Nitrogen-doped crystals: calculated gap between filled and empty levels and substitution energy

The gap between filled and empty levels and substitution energy of 7 nitrogen-doped crystals were calculated with PBE, using GPAW, and are collected in the table.

| crystal | crystal structure | defect | gap between filled and empty levels (eV) | substitution energy (eV) |
|---|---|---|---|---|
| Si4SnC5 | P3m1 | N-doped, cell of 30 atoms | 0.00 | 0.16 |
| Si3Ge5 | P-43m | N-doped, cell of 32 atoms | 0.00 | 2.02 |
| MgSn2PbO6 | R3 | N-doped, cell of 30 atoms | 0.17 | 4.29 |
| W3MoO12 | Amm2 | N-doped, cell of 32 atoms | 0.00 | 4.60 |
| SnSiO4 | C222_1 | N-doped, cell of 24 atoms | 1.07 | 4.84 |
| ZrTi3O8 | C222 | N-doped, cell of 36 atoms | 0.82 | 5.06 |
| HfTiO4 | I-4m2 | N-doped, cell of 30 atoms | 0.55 | 5.49 |

A larger gap between filled and empty levels generally goes with a higher substitution energy in this set. N-doped SnSiO4 and N-doped HfTiO4 run counter to this trend. The gap between filled and empty levels is 1.07 eV for N-doped SnSiO4 and 0.55 eV for N-doped HfTiO4, whereas the substitution energy is 4.84 eV and 5.49 eV, so that the substitution energy of N-doped SnSiO4 is lower despite its larger gap between filled and empty levels.

All defects are taken as neutral. Their energies are given for atoms exchanged with the pure elements.